On the Debye temperature, density of states near the Fermi level, minimum optical phonon frequency and Fermi velocity of crystals of space group P4/mmm

In the table that follows, 16 crystals of space group P4/mmm are listed together with their Debye temperature, density of states near the Fermi level, minimum optical phonon frequency and Fermi velocity, as calculated with LDA in GPAW 26.7.0.

| crystal | elastic Debye temperature (K) | DOS within 0.2 eV of the Fermi level (states/eV per atom) | min. optical phonon at Γ (cm⁻¹) | mean Fermi velocity (×10⁵ m/s) |
|---|---|---|---|---|
| NbIr | 373 | 0.78 | 151.5 | 6.4 |
| ZrTaCN | 634 | 0.32 | 181.6 | 9.0 |
| ZrHfGe2 | 304 | 0.24 | 86.0 | 4.3 |
| VPd | 478 | 0.90 | 173.3 | 3.9 |
| Hg2Pd | 180 | 0.40 | 48.6 | 7.8 |
| Ta3Nb | 259 | 1.36 | 103.2 | 5.3 |
| VGa | 410 | 0.69 | 182.5 | 4.1 |
| NiCu2Hg | 316 | 0.29 | 106.5 | 6.0 |
| CoRuSi2 | 502 | 0.44 | 132.4 | 4.0 |
| TiTaCN | 708 | 0.35 | 220.8 | 7.8 |
| Al2CoCu | 529 | 0.46 | 159.7 | 4.6 |
| Al2CuRh | 460 | 0.28 | 132.8 | 7.6 |
| NbW3 | 372 | 0.38 | 149.9 | 8.3 |
| NbMo3 | 448 | 0.50 | 170.8 | 7.3 |
| CuIr | 324 | 1.45 | 171.6 | 3.6 |
| HfTaC2 | 592 | 0.27 | 165.5 | 7.9 |

The highest Debye temperature in the table is found for TiTaCN (708 K), and the lowest Debye temperature for Hg2Pd (180 K). The Debye temperature tends to be higher where the minimum optical phonon frequency is higher.

Comparison of CuIr with CoRuSi2 shows a departure from this pattern. The minimum optical phonon frequency of CuIr is higher (171.6 cm⁻¹ compared with 132.4 cm⁻¹), whereas its Debye temperature is lower (324 K compared with 502 K). The 3 crystals that contain carbon have a mean Debye temperature of 645 K, while the mean for the remaining crystals is 381 K. For ZrTaCN and VGa the minimum optical phonon frequency is practically the same, 181.6 cm⁻¹ against 182.5 cm⁻¹. The Debye temperature, however, is 634 K in the one case and 410 K in the other.